Computed maximum atomic spin moments for crystals that contain cobalt

The table lists the calculated maximum atomic spin moments of 8 crystals that contain cobalt, obtained at the LDA level with Elk. The atomic positions and cells came from an earlier relaxation with PBEsol. No calculation was needed for the mean atomic mass, which followed from each formula.

| crystal | structure | max. spin moment of an atom (μB) | mean atomic mass (u) |
|---|---|---|---|
| MnCoNiGe | F-43m | 3.05 | 61.30 |
| GaFeCo2 | Heusler | 2.68 | 60.86 |
| CoNi3 | P6_3/mmc | 1.71 | 58.75 |
| AlCo3 | Cu3Au type | 1.24 | 50.95 |
| CoSi | CsCl type | 0.28 | 43.51 |
| CoCuAgSn | F-43m | 0.00 | 87.26 |
| TiCo | CsCl type | 0.00 | 53.40 |
| CoAg | WC type | 0.00 | 83.40 |

Across these crystals, the maximum atomic spin moment and the mean atomic mass appeared to vary independently.